For 7 films that contain lutetium, the table gives the ionisation energy and band gap as calculated with PBE in the unnamed code.

```
crystal	crystal structure	film	ionisation energy (eV)	band gap (eV)
Na5La3Lu2O10(110)	–	8 Å, Lu at the surface	4.3	1.99
LuVO4(110)	I4_1/amd	10.0 Å	7.6	2.67
LuYSe2F2(11-20)	R-3m	8.1 Å	5.3	2.25
RbLuSO(11-20)	R3m	7.4 Å	4.2	2.41
Lu2Si3N4O3(100)	P-42_1m	3.8 Å	5.3	2.41
NaLuSeS(110)	I4_1md	11.9 Å	5.0	2.20
LuGaO3(11-20)	R3c	10.8 Å	6.5	2.61
```

The band gap and the ionisation energy mostly rise together: crystals with a larger band gap usually show a higher ionisation energy. RbLuSO(11-20) and NaLuSeS(110) go against this tendency: RbLuSO(11-20) has the larger band gap of the two (2.41 eV against 2.20 eV), yet its ionisation energy, 4.2 eV, is lower than that of NaLuSeS(110), 5.0 eV. Of the crystals in the table, LuVO4(110) has the highest ionisation energy, 7.6 eV, and RbLuSO(11-20) the lowest ionisation energy, 4.2 eV.